### Bismuth-doped crystals: change in volume per atom, substitution energy and distance to the site's neighbours

Each row gives change in volume per atom, substitution energy and distance to the site's neighbours for one of 14 bismuth-doped crystals. The values come from PBEsol calculations in VASP 6.6.1.

```
crystal     crystal structure                      defect  change in volume (%)  substitution energy (eV)  mean distance to neighbours (Å)
Si3Ge3N8                  P-6  Bi-doped, cell of 28 atoms                 4.110                       5.1                             2.14
TaSiC2                   P3m1  Bi-doped, cell of 36 atoms                 3.297                       3.0                             2.35
Rb2PtCl4               P4/mmm  Bi-doped, cell of 28 atoms                 2.135                      -0.5                             2.70
Cd5HgTe3S3               P3m1  Bi-doped, cell of 36 atoms                 0.227                       1.7                             2.82
Si3Sn2C                  P3m1  Bi-doped, cell of 24 atoms                 0.110                       1.0                             2.87
Si3Ge5                  P-43m  Bi-doped, cell of 32 atoms                 1.788                       1.4                             2.71
ZrTiH4                   C2/m  Bi-doped, cell of 24 atoms                 5.178                       4.4                             2.58
SnPbTe2                P4/mmm  Bi-doped, cell of 32 atoms                -0.307                       1.1                             3.16
Sn2TeS3                  R-3m  Bi-doped, cell of 24 atoms                -0.949                       0.9                             3.09
MgMnTeSe                   Cm  Bi-doped, cell of 32 atoms                 2.783                       0.6                             2.96
BaPtSb                  P-6m2  Bi-doped, cell of 24 atoms                 0.637                       0.6                             2.72
Cd2HgTe2S                P3m1  Bi-doped, cell of 24 atoms                -0.085                       1.1                             2.81
Ag2SnPbSe4                I-4  Bi-doped, cell of 32 atoms                 0.182                       0.9                             2.81
Sn2TeSe                  R-3m  Bi-doped, cell of 28 atoms                 0.233                       0.7                             3.07
```

Bi-doped SnPbTe2 and Bi-doped Si3Ge3N8 mark the two ends of the distance to the site's neighbours range. The value is 3.16 Å for Bi-doped SnPbTe2 and 2.14 Å for Bi-doped Si3Ge3N8. A larger change in volume per atom tends to go with a smaller distance to the site's neighbours. This is a tendency, not a strict rule. Compare Bi-doped Sn2TeSe with Bi-doped Cd2HgTe2S. The change in volume per atom is 0.233 % for Bi-doped Sn2TeSe and -0.085 % for Bi-doped Cd2HgTe2S. The distance to the site's neighbours is 3.07 Å for Bi-doped Sn2TeSe and 2.81 Å for Bi-doped Cd2HgTe2S, so Bi-doped Sn2TeSe has the larger distance to the site's neighbours despite its larger change in volume per atom.

The defects are neutral. Their energies are for atoms exchanged with the pure elements.